We start from a table of 14 sulfur interstitials in crystals that contain sulfur. For each one it gives the defect formation energy and gap between filled and empty levels, as calculated with PBE+D3(BJ) in VASP.

\begin{tabular}{lrrrr}
\hline
crystal & crystal structure & defect & defect formation energy (eV) & gap between filled and empty levels (eV) \\
\hline
BiSb3Te3S3 & R3m & S interstitial, cell of 31 atoms & 0.782 & 0.384 \\
SnSeS & P6\_3mc & S interstitial, +1.6\% biaxial strain in the (0001) plane, cell of 25 atoms & 0.936 & 0.000 \\
Ga8Se5S3 & Cm & S interstitial, cell of 33 atoms & 0.248 & 0.875 \\
GaS & R-3m & S interstitial, cell of 29 atoms & 1.720 & 1.539 \\
ZnCdP2S6 & C2 & S interstitial, cell of 31 atoms & 1.673 & 1.607 \\
TiSnS4 & P3m1 & S interstitial, cell of 25 atoms & 0.593 & 0.477 \\
TiSnSeS3 & P3m1 & S interstitial, cell of 25 atoms & 1.452 & 0.000 \\
Mo2Se3S & P-3m1 & S interstitial, cell of 37 atoms & 1.556 & 0.068 \\
SnS2 & CdI2 type & S interstitial, +1.6\% biaxial strain in the (0001) plane, cell of 28 atoms & 2.062 & 0.535 \\
ZrTiS4 & P-3m1 & S interstitial, +1\% biaxial strain in the (0001) plane, cell of 25 atoms & 0.905 & 0.523 \\
HfS2 & CdI2 type & S interstitial, cell of 28 atoms & 1.512 & 0.945 \\
PtSnS4 & P2/m & S interstitial, cell of 25 atoms & 1.893 & 0.225 \\
Ga4Se3S & P3m1 & S interstitial, −2.4\% biaxial strain in the (0001) plane, cell of 33 atoms & 1.489 & 1.002 \\
MoS2 & P6\_3/mmc & S interstitial, cell of 25 atoms & 2.743 & 0.474 \\
\hline
\end{tabular}

If we sort the crystals by gap between filled and empty levels, the defect formation energy goes up and down without a clear pattern. With gaps between filled and empty levels of 0.477 eV and 0.474 eV, the S interstitial in TiSnS4 and the S interstitial in MoS2 are close in gap between filled and empty levels, but their defect formation energies (0.593 eV and 2.743 eV) are not. In this set, no crystal has a defect formation energy above that of the S interstitial in MoS2 (2.743 eV), and none has one below that of the S interstitial in Ga8Se5S3 (0.248 eV). These are neutral defects. Their energies are for exchange of atoms with the pure elements.